The table gives the density, band gap and volume per atom of 9 crystals of space group Fm-3m, all of which I computed at the PBEsol level using VASP 6.6.1.

```
crystal    density (g/cm³)  band gap (eV)  volume per atom (Å³)
HfTiIr6              19.62            0.0                  14.6
TiCu3                 7.94            0.0                  12.5
Zr3V                  6.78            0.0                  19.9
Sr2TiBiO6             6.33            0.0                  13.9
Co9S8                 5.83            0.0                  13.2
Ba3WS6                4.67            0.0                  28.0
Cs3BiBr6              3.88            3.3                  46.5
Rb2KAsF6              3.55            4.5                  18.7
Na3InF6               3.27            4.8                  15.1
```

HfTiIr6 shows the highest density in the table, 19.62 g/cm³, while Na3InF6 shows the lowest, 3.27 g/cm³. Across the table, the band gap and the density broadly move in opposite directions. I find a mean density of 11.30 g/cm³ for the 3 crystals that contain titanium, and of 4.66 g/cm³ for all others.